### Crystals that contain iron: net spin moments per atom

I calculated the net spin moments per atom of 18 crystals that contain iron with WC, using Quantum ESPRESSO, and the values are collected in the table below. The crystal structures I started from were relaxed with PBE. Unlike the other columns, the mean atomic mass needs no calculation. The formula determines it. I should add that these calculations say nothing about whether every one of these crystals can be made. Some are known only on paper.

```
crystal            mean atomic mass (u)  net moment per atom (μB)
FeCo (CsCl type)                     57                       2.3
Fe3Pd (P-6m2)                        68                       2.1
FePt (P4/mmm)                       125                       1.7
Fe4C (Pm-3m)                         47                       1.6
MnFeCo3Ni3 (P4mm)                    58                       1.6
Fe3CoN (R3m)                         48                       1.4
MnFeNi6 (P4/mmm)                     58                       1.3
MnFe2Ni8Pt (P4mm)                    69                       1.2
MnFe2CoPt8 (Pmm2)                   149                       1.2
MnFeNi3Pt3 (P4mm)                   109                       1.2
MnFePt6 (P4/mmm)                    160                       1.1
Li2NbFe3O8 (R-3m)                    29                       1.0
FeAsO3 (R3m)                         36                       1.0
FeNi2O3 (P-3m1)                      37                       0.7
YFe2ReSi2 (Cmmm)                     74                       0.6
LaFeBi2O6 (R3)                       71                       0.5
MnFe2Co (P3m1)                       56                       0.4
Ba2FeMoO6 (Fm-3m)                    52                       0.4
```

In this table, mean atomic mass does not follow net spin moment per atom in any consistent direction. Split by whether they contain oxygen, the crystals give mean net spin moments per atom of 0.7 μB (those 5) and 1.4 μB (the rest).